The table below lists distance to the site's neighbours and gap between filled and empty levels for 13 point defects in crystals that contain hydrogen, all calculated with r2SCAN in the unnamed code.

```json
[
  {"crystal": "NaHO", "crystal structure": "–", "defect": "25% P, sheet", "mean distance to neighbours (Å)": 1.413, "gap between filled and empty levels (eV)": 0.00},
  {"crystal": "Ba3SrH6Se12N2", "crystal structure": "P-6", "defect": "S-doped, cell of 24 atoms", "mean distance to neighbours (Å)": 1.653, "gap between filled and empty levels (eV)": 0.33},
  {"crystal": "KHF2", "crystal structure": "I4/mcm", "defect": "Cl-doped, cell of 32 atoms", "mean distance to neighbours (Å)": 1.665, "gap between filled and empty levels (eV)": 6.54},
  {"crystal": "InHO2", "crystal structure": "Pmn2_1", "defect": "F-doped, cell of 32 atoms", "mean distance to neighbours (Å)": 1.727, "gap between filled and empty levels (eV)": 0.00},
  {"crystal": "KPH2O4", "crystal structure": "Fdd2", "defect": "Ge-doped, cell of 32 atoms", "mean distance to neighbours (Å)": 1.754, "gap between filled and empty levels (eV)": 0.56},
  {"crystal": "CsPH2O4", "crystal structure": "P2_1", "defect": "25% Sn", "mean distance to neighbours (Å)": 1.948, "gap between filled and empty levels (eV)": 0.02},
  {"crystal": "SrLiTiH6", "crystal structure": "F-43m", "defect": "Cd-doped, cell of 36 atoms", "mean distance to neighbours (Å)": 1.961, "gap between filled and empty levels (eV)": 0.00},
  {"crystal": "Li4HN", "crystal structure": "I4_1/a", "defect": "C-doped, cell of 60 atoms", "mean distance to neighbours (Å)": 2.137, "gap between filled and empty levels (eV)": 1.00},
  {"crystal": "Al5HO8", "crystal structure": "P6_3mc", "defect": "Sn-doped, cell of 28 atoms", "mean distance to neighbours (Å)": 2.190, "gap between filled and empty levels (eV)": 0.00},
  {"crystal": "ZnH4SeN2", "crystal structure": "P2_1", "defect": "In-doped, cell of 32 atoms", "mean distance to neighbours (Å)": 2.371, "gap between filled and empty levels (eV)": 0.00},
  {"crystal": "RbGaSbH", "crystal structure": "P3m1", "defect": "Bi-doped, cell of 36 atoms", "mean distance to neighbours (Å)": 2.761, "gap between filled and empty levels (eV)": 0.92},
  {"crystal": "KCuH3", "crystal structure": "I4/mcm", "defect": "Rb-doped, cell of 40 atoms", "mean distance to neighbours (Å)": 2.897, "gap between filled and empty levels (eV)": 0.00},
  {"crystal": "SrHBr", "crystal structure": "P4/nmm", "defect": "Te-doped, cell of 48 atoms", "mean distance to neighbours (Å)": 3.281, "gap between filled and empty levels (eV)": 0.74}
]
```

Sorting by gap between filled and empty levels leaves the distance to the site's neighbours column without any clear trend. Splitting the table: the 3 crystals that contain potassium average 2.37 eV in gap between filled and empty levels, the rest 0.30 eV.